For 18 crystals that contain sulfur, the band gaps were calculated with HSEsol. The calculations were run in VASP, and the results are collected in the table below. The structures were not relaxed at the level used here. They were relaxed beforehand with r2SCAN. The mean atomic mass requires no calculation of the crystal. It is fixed by the composition.

\begin{tabular}{lrrr}
\hline
crystal & structure & band gap (eV) & mean atomic mass (u) \\
\hline
TiS2 & Fd-3m & 0.16 & 37.33 \\
Ba4SnPb3S8 & P1 & 1.96 & 96.63 \\
CoAsS & Pmn2\_1 & 0.66 & 55.30 \\
Zn5SeS4 & I-4m2 & 2.94 & 53.41 \\
Ba2TiSnS6 & P4mm & 0.54 & 63.36 \\
Ba2SnPbS4 & P2\_1 & 2.11 & 91.10 \\
NbS & P6\_3/mmc & 0.00 & 62.48 \\
Ga2TeS & P4/mmm & 0.00 & 74.78 \\
NbS & NiAs type & 0.00 & 62.48 \\
Ta2S5 & Cmmm & 0.00 & 74.60 \\
Hg4PbSe2S3 & I4mm & 0.00 & 126.37 \\
TlS & I4/mcm & 1.23 & 118.22 \\
MgAg2SnS4 & I-42m & 1.55 & 60.87 \\
NbS & rock salt & 0.00 & 62.48 \\
WS2O & P6/mmm & 0.00 & 65.99 \\
CsNbS3 & cubic perovskite & 0.00 & 64.40 \\
PtSnSeS3 & Ima2 & 1.30 & 81.49 \\
GeSn4Te3S2 & I4mm & 0.25 & 99.44 \\
\hline
\end{tabular}

Among the 3 entries that contain barium, the mean band gap is 1.54 eV. Among the other entries, it is 0.54 eV. The band gap and the mean atomic mass appear to vary independently of each other within this set.